**Table of ionisation energy, band gap and surface energy for films with (11-20) faces**

The ionisation energy, band gap and surface energy in this table belong to 12 films with (11-20) faces and result from calculations with PBEsol in VASP 6.6.1.

```
crystal           crystal structure   film  ionisation energy (eV)  band gap (eV)  surface energy (J/m²)
Mg2ZnCdO4(11-20)               R-3m  6.1 Å                   4.882          0.641                  1.673
AlAuO2(11-20)                  R-3m  8.7 Å                   4.642          0.680                  1.399
MgZnCdO3(11-20)                P3m1  6.6 Å                   5.722          1.373                  0.951
Zn2BeSeS2(11-20)               P3m1  5.6 Å                   5.984          2.072                  0.459
GeSn4Te5(11-20)                R-3m  8.8 Å                   4.445          0.359                  0.323
MgCd3Te4(11-20)                 R3m  9.2 Å                   5.431          1.662                  0.288
MnHgTeSe(11-20)                P3m1  4.4 Å                   4.921          0.574                  0.241
CdHgSeS(11-20)                 P3m1  8.5 Å                   5.775          1.216                  0.236
CdHgTeSe(11-20)                P3m1  6.7 Å                   5.505          1.275                  0.199
Mg2PCl(11-20)                 P-6m2  9.0 Å                   5.029          1.746                  0.196
Cs2O(11-20)                    R-3m  8.3 Å                   2.121          0.830                  0.187
RbAsF6(11-20)                   R-3  3.8 Å                   9.195          5.576                  0.080
```

RbAsF6(11-20) has the highest ionisation energy in the table, 9.195 eV, and Cs2O(11-20) has the lowest, 2.121 eV. As the band gap rises, the ionisation energy tends to rise too.

Mg2PCl(11-20) does not fit this tendency: its band gap is larger than that of CdHgSeS(11-20) (1.746 eV against 1.216 eV), yet its ionisation energy is lower, 5.029 eV against 5.775 eV. Split the table into the 4 crystals that contain oxygen and the rest. The mean ionisation energy is 4.342 eV in the first group and 5.786 eV in the second.